**Computed mean nearest-neighbour distance and lattice parameter c of crystals of the WC type that contain phosphorus**

Let's look at 9 crystals of the WC type that contain phosphorus. We use UPET with PET-OMat-S to calculate their mean nearest-neighbour distance and lattice parameter c, and the table sums them up. Unlike the other columns, the mean atomic mass follows from the formula rather than from the calculations.

| crystal | mean nearest-neighbour distance (Å) | mean atomic mass (u) | c (Å) |
|---|---|---|---|
| TaP | 2.54 | 106.0 | 3.345 |
| CoP | 2.30 | 45.0 | 2.497 |
| InP | 2.81 | 72.9 | 3.408 |
| AlP | 2.56 | 29.0 | 3.086 |
| NbP | 2.55 | 61.9 | 3.345 |
| MoP | 2.46 | 63.5 | 3.201 |
| BP | 2.19 | 20.9 | 2.635 |
| WP | 2.47 | 107.4 | 3.214 |
| GaP | 2.62 | 50.3 | 3.133 |

- Lattice parameter c and mean atomic mass tend to move together here: a larger lattice parameter c usually comes with a higher mean atomic mass.
- Not every pair follows it. InP has a lattice parameter c of 3.408 Å and WP one of 3.214 Å, but the mean atomic mass of InP is 72.9 u, which is lower than the 107.4 u of WP.
- If we scan the lattice parameter c column, InP comes out on top and CoP ends up at the bottom.